# Table of substitution energy and distance to the site's neighbours for carbon-doped crystals

The substitution energy and distance to the site's neighbours in this table rest on calculations with SevenNet-0 in SevenNet and cover 10 carbon-doped crystals.

```
crystal   crystal structure                     defect  substitution energy (eV)  mean distance to neighbours (Å)
Y2Sc3N5                Immm  C-doped, cell of 30 atoms                      3.18                             2.34
Sc4InN5                C2/m  C-doped, cell of 30 atoms                      2.75                             2.29
ZrHf3N4              P4/mmm  C-doped, cell of 32 atoms                      1.16                             2.26
Sc5AlN6                C2/m  C-doped, cell of 24 atoms                      3.53                             2.25
HfTi4N5                C2/m  C-doped, cell of 30 atoms                      1.61                             2.17
Sn3N4                  P31c  C-doped, cell of 28 atoms                      2.49                             2.11
Ga5InN6                P3m1  C-doped, cell of 36 atoms                      2.67                             1.98
Al5GaN6                P3m1  C-doped, cell of 48 atoms                      3.26                             1.95
AlB2N3                 Imm2  C-doped, cell of 30 atoms                      3.54                             1.59
Sc3B5As8                 Pm  C-doped, cell of 32 atoms                      0.99                             1.57
```

No crystal here exceeds C-doped AlB2N3 in substitution energy (3.54 eV), and none falls below C-doped Sc3B5As8 (0.99 eV). In these crystals, the distance to the site's neighbours does not follow the substitution energy in any clear way. The 3 crystals that contain aluminium have a mean substitution energy of 3.44 eV, the others a mean of 2.12 eV. The defects are neutral, and their energies refer to atoms exchanged with the pure elements.